**Notes on elastic constant C33, formation energy and elastic constant C11 of crystals of three elements**

I used UPET 0.3.1 with PET-OMat-S to calculate the elastic constant C33, formation energy and elastic constant C11 of the 10 crystals of three elements in this table.

```
crystal            C33 (GPa)  formation energy (eV/atom)  C11 (GPa)
Fe3CoN (R3m)          197.63                        0.20     148.41
Zr2InS3 (P-3m1)        38.11                       -1.26     108.04
HfMoN2 (P-3m1)        574.01                       -0.89     411.17
Al4Ni3Rh (P4/mmm)     217.36                       -0.74     192.20
Mg3Se2S (I-4m2)        60.26                       -1.30      75.21
ScAlCl6 (R-3)          73.10                       -1.91      50.43
MgSnTe2 (R-3m)         66.45                       -0.54      71.36
YSc6N7 (R-3m)         394.80                       -1.92     380.47
Al2CuAg (P4/mmm)      107.20                       -0.06     154.42
GaSnTe2 (P4/mmm)       76.53                       -0.22      66.37
```

On the whole, the elastic constant C33 is higher where the elastic constant C11 is higher. Zr2InS3 and ScAlCl6 go against this. Zr2InS3 has the higher elastic constant C11 of the two, 108.04 GPa compared with 50.43 GPa, but its elastic constant C33, 38.11 GPa, is lower than the 73.10 GPa of ScAlCl6. HfMoN2 has the highest elastic constant C11 in the table, 411.17 GPa, and ScAlCl6 has the lowest elastic constant C11, 50.43 GPa. The 3 crystals that contain nitrogen have a mean elastic constant C11 of 313.35 GPa, the others one of 102.58 GPa.